The table below gives the change in volume per atom and distance to the site's neighbours of 12 point defects in crystals that contain yttrium. All values were obtained from PET-OMAD-S calculations carried out in UPET.

```
crystal    crystal structure                      defect  change in volume (%)  mean distance to neighbours (Å)
YAl3              Cu3Au type                      25% Ca                  0.60                           2.9906
YSi2                I4_1/amd  Hf-doped, cell of 30 atoms                 −1.37                           2.9889
Y3Au3Sb4               I-43d                    16.7% Hg                  1.29                           2.9475
Y2CoAgSb2                R3m  Mg-doped, cell of 24 atoms                  0.93                           2.9170
YSi3                  I4/mmm                      25% Hf                 −3.15                           2.8857
YS                 rock salt                      25% Se                  3.46                           2.7599
LuYN2                  P-3m1                     5.56% S                  2.36                           2.5982
Y3Sc4N7                 C2/m                    12.5% Ca                  2.02                           2.4170
Y2Sc4InN7               I4mm                      25% Sn                  2.73                           2.3573
YScInN3                 C2/m                      25% Ge                 −0.56                           2.2647
Y2Sc2AlN5                R3m  Hf-doped, cell of 30 atoms                 −1.66                           2.2348
YSc2AlN4                  C2                      25% Ge                  0.35                           2.1860
```

YS with 25% Se shows the largest change in volume per atom (3.46 %) and YSi3 with 25% Hf the smallest (−3.15 %). For the crystals in the table, the distance to the site's neighbours and the change in volume per atom appear to be unrelated. Mg-doped Y2CoAgSb2 and YSi3 with 25% Hf are almost indistinguishable in distance to the site's neighbours (2.9170 Å against 2.8857 Å), yet their change in volume per atom differs substantially, being 0.93 % for Mg-doped Y2CoAgSb2 and −3.15 % for YSi3 with 25% Hf.